### Calculated elastic constant C11, minimum direct gap, elastic constant C12 and Poisson's ratio of crystals that contain aluminium

We consider here 8 crystals that contain aluminium, whose elastic constant C11, minimum direct gap, elastic constant C12 and Poisson's ratio were computed with PBEsol in the unnamed plane-wave code and are listed in the table that follows.

| crystal | structure | C11 (GPa) | minimum direct gap (eV) | C12 (GPa) | Poisson's ratio |
|---|---|---|---|---|---|
| LaYAl2O6 | P4/mmm | 373.1 | 3.47 | 133.40 | 0.2259 |
| AlGaIn4N6 | P3m1 | 235.4 | 0.25 | 106.77 | 0.3158 |
| Al2GaIn2N5 | R3m | 285.8 | 0.70 | 104.26 | 0.2959 |
| Al6SbAs3P2 | P3m1 | 127.5 | 0.46 | 49.51 | 0.2777 |
| AlInAs2 | I-42d | 92.8 | 0.74 | 49.08 | 0.2807 |
| AlGaInAs3 | P3m1 | 116.2 | 0.17 | 40.17 | 0.2702 |
| InAlSb2 | R3m | 84.8 | 0.40 | 31.45 | 0.2812 |
| Al2CuAsTe2 | I-4m2 | 108.1 | 0.83 | 30.68 | 0.2998 |

Within this table, the Poisson's ratio and the elastic constant C12 show no clear relation to one another. The Poisson's ratio ranges from 0.2259 for LaYAl2O6 to 0.3158 for AlGaIn4N6. Not all of these crystals need be obtainable in practice, and calculations of this sort cannot settle the matter. Some exist only on paper.